Here we consider 7 single layers that contain sulfur and report their electron affinity and ionisation energy, which were calculated at the PBE level with Quantum ESPRESSO. The geometries were taken from an earlier relaxation with LDA.

| crystal | electron affinity (eV) | ionisation energy (eV) |
|---|---|---|
| CrSBr | 5.05 | 5.59 |
| GaSBr | 4.72 | 6.21 |
| MnSnP2S6 | 4.29 | 5.24 |
| MnSnP2Se4S2 | 4.12 | 4.85 |
| MoS2 | 4.03 | 5.91 |
| NbReW2S8 | 4.02 | 5.80 |
| MoSeS | 3.79 | 5.55 |

Among these crystals, GaSBr has the highest ionisation energy, at 6.21 eV, while MnSnP2Se4S2 has the lowest, at 4.85 eV. There is no evident connection here between the electron affinity and the ionisation energy.